Mean nearest-neighbour distance, minimum optical phonon frequency, lattice parameter c and maximum zone-centre phonon frequency without LO shift computed for crystals of the CdI2 type

We used MACE with MACE-MPA-0+D3(BJ) to calculate the mean nearest-neighbour distance, minimum optical phonon frequency, lattice parameter c and maximum zone-centre phonon frequency without LO shift of 7 crystals of the CdI2 type, and the table summarizes what came out.

| crystal | mean nearest-neighbour distance (Å) | min. optical phonon at Γ (cm⁻¹) | c (Å) | max. phonon at Γ, no LO shift (cm⁻¹) |
|---|---|---|---|---|
| SiS2 | 2.300 | 230.20 | 5.9061 | 490.3 |
| HfS2 | 2.536 | 174.19 | 5.7793 | 333.6 |
| PtS2 | 2.398 | 276.76 | 5.0211 | 324.7 |
| SnS2 | 2.575 | 200.84 | 5.7543 | 319.8 |
| ZrSe2 | 2.691 | 132.00 | 6.1212 | 227.6 |
| SnSe2 | 2.722 | 116.76 | 6.1345 | 212.5 |
| HfSe2 | 2.667 | 121.57 | 6.0144 | 212.4 |

At one end of the range sits SnSe2, whose lattice parameter c is 6.1345 Å, and at the other end sits PtS2, with 5.0211 Å. On the whole, crystals with a higher minimum optical phonon frequency tend to have a smaller lattice parameter c, although the trend is not without exceptions. SiS2 and HfS2 run against this tendency. Although the minimum optical phonon frequency of SiS2 is higher, 230.20 cm⁻¹ as against 174.19 cm⁻¹, its lattice parameter c (5.9061 Å) is larger than that of HfS2 (5.7793 Å).